Sulfur vacancies: gap between filled and empty levels and maximum shift of a host atom

For 10 sulfur vacancies, the table gives the gap between filled and empty levels and maximum shift of a host atom as calculated with r2SCAN+rVV10 in the unnamed code.

```
crystal  crystal structure                                                                 defect  gap between filled and empty levels (eV)  max. shift of a host atom (Å)
GeSnSeS                 Pm                    S vacancy (next to 2 Ge and 1 Sn), cell of 31 atoms                                     0.597                           0.75
ZnCdSeS               Pmm2  S vacancy, +0.75% biaxial strain in the (100) plane, cell of 31 atoms                                     1.934                           0.70
SnS2             CdI2 type  S vacancy, +1.6% biaxial strain in the (0001) plane, cell of 26 atoms                                     0.812                           0.66
Zn4SeS3               P3m1                              S vacancy (site 1 of 3), cell of 31 atoms                                     1.597                           0.58
SnPS3                   Pc                              S vacancy (site 3 of 6), cell of 39 atoms                                     2.079                           0.25
CrSBr                 Pmmn                                            S vacancy, cell of 35 atoms                                     0.033                           0.16
SnPbTeS                R3m                                            S vacancy, cell of 27 atoms                                     0.216                           0.13
Mo2TeS3               P3m1                              S vacancy (site 2 of 3), cell of 23 atoms                                     0.000                           0.08
PbS              rock salt                                            S vacancy, cell of 31 atoms                                     0.000                           0.07
W2Se3S                P3m1                                            S vacancy, cell of 23 atoms                                     0.498                           0.05
```

In most cases, a larger gap between filled and empty levels goes together with a larger maximum shift of a host atom. The tendency does not hold for the S vacancy in SnPS3 and the S vacancy in GeSnSeS. With 2.079 eV against 0.597 eV, the S vacancy in SnPS3 has the larger gap between filled and empty levels, yet its maximum shift of a host atom (0.25 Å) is smaller than that of the S vacancy in GeSnSeS (0.75 Å). The tendency also fails for the S vacancy in W2Se3S and the S vacancy in CrSBr. The S vacancy in W2Se3S reaches a larger gap between filled and empty levels than the S vacancy in CrSBr, 0.498 eV against 0.033 eV, and still ends up with a smaller maximum shift of a host atom: 0.05 Å compared with 0.16 Å.